## Results on net spin moment per atom outside the frozen 4f shells and formation energy for crystals of space group P6_3/mmc

So far, 10 crystals of space group P6_3/mmc have been calculated with PBE in VASP, and their net spin moment per atom outside the frozen 4f shells and formation energy are listed in the table. As for the mean atomic mass, it is given by the formula rather than computed.

```
crystal     net moment per atom, without frozen 4f (μB)  formation energy (eV/atom)  mean atomic mass (u)
ErTmCo2As2                                         0.15                       −0.84                 100.6
PrHfCo5                                            0.64                       −0.13                  87.7
SmVC2                                              0.00                       −0.32                  56.3
Dy3Ni3Ir2                                          0.00                       −0.55                 131.0
HoMn9Cd2                                           0.46                        0.19                  73.7
Er10Al3Ni                                          0.00                       −0.28                 129.4
Dy9Cr4B                                            0.16                        0.20                 120.1
ErNi2Sn                                            0.00                       −0.42                 100.8
Pr2CrSbAs                                          0.88                       −0.77                 106.1
Sm2VW3                                             0.00                        0.29                 150.5
```

Among these crystals, Sm2VW3 has the highest formation energy (0.29 eV/atom) and ErTmCo2As2 the lowest (−0.84 eV/atom). As far as this table goes, knowing the mean atomic mass says little about the formation energy. The 3 crystals that contain erbium have a mean formation energy of −0.51 eV/atom, and the others one of −0.16 eV/atom.